Using VASP and optB86b-vdW, we obtained the density and lattice parameter a of 14 crystals with the rock-salt structure, listed in the table that follows. We include the mean atomic mass for reference. It is obtained from the formula, not computed.

| crystal | density (g/cm³) | mean atomic mass (u) | a (Å) |
|---|---|---|---|
| TiN | 5.421 | 31 | 4.232 |
| MoN | 9.044 | 55 | 4.322 |
| CaO | 3.374 | 28 | 4.797 |
| LiCl | 2.130 | 21 | 5.094 |
| KF | 2.554 | 29 | 5.326 |
| HfGe | 10.492 | 126 | 5.417 |
| SnP | 5.748 | 75 | 5.572 |
| RbF | 3.900 | 52 | 5.624 |
| YP | 4.438 | 60 | 5.640 |
| ZnTe | 6.822 | 96 | 5.728 |
| YAs | 5.604 | 82 | 5.791 |
| ZrTe | 7.279 | 109 | 5.845 |
| CsF | 4.711 | 76 | 5.983 |
| SrSe | 4.555 | 83 | 6.240 |

The lattice parameter a ranges from 4.232 Å for TiN to 6.240 Å for SrSe. Crystals with a larger lattice parameter a mostly show a higher mean atomic mass too, although not every pair need follow this. Compare CsF and HfGe. CsF has the larger lattice parameter a, 5.983 Å against 5.417 Å, yet the mean atomic mass of CsF, at 76 u, is lower than the 126 u of HfGe. Another case runs against the tendency as well. Although the lattice parameter a of LiCl (5.094 Å) is larger than that of TiN (4.232 Å), the mean atomic mass of LiCl is lower than that of TiN, with 21 u against 31 u. The lattice parameter a grows steadily along KF 5.326 Å, RbF 5.624 Å, CsF 5.983 Å, as one element is replaced by the next one down its group.